The table lists distance to the site's neighbours, change in volume per atom, maximum gap near the Fermi level and substitution energy for 7 iodine-doped crystals. All values were calculated with PBEsol in Quantum ESPRESSO 7.5.

\begin{tabular}{lrrrrrr}
\hline
crystal & crystal structure & defect & mean distance to neighbours (Å) & change in volume (\%) & max. gap near the Fermi level (eV) & substitution energy (eV) \\
\hline
RbBr & rock salt & I-doped, cell of 32 atoms & 3.532 & 1.4 & 4.08 & 0.51 \\
CaBr2 & Pnnm & I-doped, cell of 24 atoms & 3.058 & 1.5 & 4.10 & 0.65 \\
Pb3SeS2 & I4/mmm & I-doped, cell of 30 atoms & 3.264 & 2.5 & 0.24 & 0.46 \\
VTl3S4 & I-43m & I-doped, cell of 32 atoms & 2.578 & 2.6 & 1.64 & 0.69 \\
LiH2BrO & Cmcm & I-doped, cell of 40 atoms & 2.406 & 2.7 & 4.02 & 0.66 \\
Be3CdSe3S & R3m & I-doped, cell of 32 atoms & 2.653 & 3.0 & 2.47 & 2.81 \\
Zn2Cd4Se3S3 & P3m1 & I-doped, cell of 36 atoms & 2.974 & 3.3 & 0.46 & 1.27 \\
\hline
\end{tabular}

Sorting by substitution energy roughly sorts by change in volume per atom too. The crystals with a higher substitution energy mostly show a larger change in volume per atom. Compare I-doped RbBr with I-doped Pb3SeS2. The substitution energy of I-doped RbBr is higher, at 0.51 eV against 0.46 eV. The change in volume per atom of I-doped RbBr is smaller, at 1.4 % against 2.5 %. This breaks the trend. Mean substitution energy: 1.51 eV for the 3 crystals that contain selenium, 0.63 eV for all others. The defect energies are for neutral defects. Atoms are exchanged with the pure elements.